Included here are 8 oxygen interstitials in crystals that contain phosphorus, each with its maximum shift of a host atom, defect formation energy and gap between filled and empty levels. The calculations were carried out in VASP at the PBE level.

```
crystal    crystal structure                                                                     defect  max. shift of a host atom (Å)  defect formation energy (eV)  gap between filled and empty levels (eV)
Al5As3P2                 R3m                                           O interstitial, cell of 41 atoms                           0.39                        −1.973                                     1.285
Al2In3P5                 R3m                                           O interstitial, cell of 31 atoms                           0.42                        −2.349                                     1.206
B6P                     R-3m                                           O interstitial, cell of 29 atoms                           0.42                        −0.592                                     2.255
LaZnPO                  Pmmn  O interstitial, +0.5% biaxial strain in the (100) plane, cell of 33 atoms                           0.43                        −1.900                                     0.538
GaAlP2                   R3m                                           O interstitial, cell of 29 atoms                           0.45                        −1.933                                     1.547
Ga4AsP3                P-43m                                           O interstitial, cell of 33 atoms                           0.49                        −1.277                                     1.180
AlGaIn2P4              P-42m                                           O interstitial, cell of 33 atoms                           0.52                        −2.109                                     1.130
In3AsP2                I-4m2                                           O interstitial, cell of 31 atoms                           0.60                        −1.405                                     0.162
```

The values of gap between filled and empty levels span from 0.162 eV (the O interstitial in In3AsP2) up to 2.255 eV (the O interstitial in B6P). On the whole, maximum shift of a host atom and gap between filled and empty levels move in opposite directions: where the maximum shift of a host atom is larger, the gap between filled and empty levels tends to be smaller. The trend does not hold for the O interstitial in GaAlP2 and the O interstitial in Al2In3P5. Although the O interstitial in GaAlP2 has the larger maximum shift of a host atom of the two (0.45 Å versus 0.42 Å), its gap between filled and empty levels of 1.547 eV is larger than that of the O interstitial in Al2In3P5 (1.206 eV). The pure elements serve as the source and sink of exchanged atoms, and all defects are neutral.